Calculated Poisson's ratio and refractive index: crystals of four elements

The table below collects the Poisson's ratio and refractive index for 19 crystals of four elements, computed with PBE in VASP.

```
crystal,structure,Poisson's ratio,long-wavelength refractive index
Sc3AlGa2N6,C2/m,0.276,2.9
Li2NbBiO6,R-3,0.241,2.6
NaLaTi2O6,Fm-3m,0.264,2.6
SrTi2PbO6,I4mm,0.255,2.5
CaZn6CdS8,P-42m,0.344,2.4
AlGaCu2O4,P-3m1,0.313,2.4
MgZnCdS3,P3m1,0.338,2.3
NaCu3SO,R3m,0.438,2.3
KAuSeO6,P312,0.287,2.3
Ba2TaAlO6,P4/mmm,0.225,2.2
La2LuYO6,P3m1,0.402,2.1
BaCaHf2O6,P4/mmm,0.262,2.1
BaSrHf2O6,P4/mmm,0.242,2.1
Li2NbPO6,R3,0.296,2.0
MgZnGa4O8,F-43m,0.300,2.0
NaLiSiH6,F-43m,0.220,1.8
CsRbHfCl6,F-43m,0.283,1.6
CaLiInF6,P-31c,0.300,1.5
KAgSiF6,F-43m,0.384,1.4
```

Nothing in the table has a Poisson's ratio above that of NaCu3SO, 0.438, or below that of NaLiSiH6, 0.220. Sorting these crystals by refractive index tells us nothing clear about their Poisson's ratio. Split the table into the 3 crystals that contain sulfur and the others, and the mean Poisson's ratio is 0.373 for the first group and 0.284 for the second.